The table below lists work function and mean nearest-neighbour distance for 16 single layers that contain tellurium, all calculated with PBE in VASP.

```
crystal,work function (eV),mean nearest-neighbour distance (Å)
ReTe2,3.9,2.705
InAuTe2,4.3,2.775
LaLuTe6,4.8,3.145
HfSnTe2SeS,5.5,2.711
ReWMo2Te8,4.1,2.714
Sn4Te7S,5.0,2.902
Zr2Hf2Te4Se3S,5.0,2.718
YTe3,4.8,3.138
ZrTaMoTe6,4.6,2.797
MoTeSe,4.7,2.606
Hf2Sn2Te4Se3S,5.5,2.721
Ge2SnTeSe3S2,5.5,2.571
NiTe,4.5,2.507
ScAlTe2S,4.9,2.688
MnPTe3,4.5,2.525
InBiTeSe2,5.8,2.873
```

The work function runs from 3.9 eV for ReTe2 up to 5.8 eV for InBiTeSe2. Sorting by mean nearest-neighbour distance leaves the work function column without any clear trend. On average, the work function is 5.3 eV for the 6 crystals that contain selenium and 4.5 eV for the others.